# Crystals with the spinel structure compared by band gap and effective electron mass

This table gathers the band gap and effective electron mass of 8 crystals with the spinel structure, all computed at the LDA level with SIESTA 5.4.2. The atomic positions and cell shapes come from a prior relaxation at the PBE level.

| crystal | band gap (eV) | electron mass (mₑ) |
|---|---|---|
| Ga2CdO4 | 1.472 | 0.2 |
| CdAl2O4 | 2.615 | 0.3 |
| Y2CdSe4 | 0.468 | 0.1 |
| Al2CdSe4 | 1.157 | 0.1 |
| In2CdO4 | 0.753 | 0.1 |
| Sc2ZnO4 | 2.926 | 0.4 |
| ZnIn2O4 | 1.084 | 0.2 |
| Sc2CdO4 | 2.623 | 0.3 |

As a rule, though not without exceptions, the band gap rises with the effective electron mass. The trend fails for ZnIn2O4 against Al2CdSe4: ZnIn2O4 leads in effective electron mass (0.2 mₑ against 0.1 mₑ), but its band gap is smaller (1.084 eV against 1.157 eV). Of all the entries, Sc2ZnO4 shows the largest band gap and Y2CdSe4 the smallest: 2.926 eV against 0.468 eV.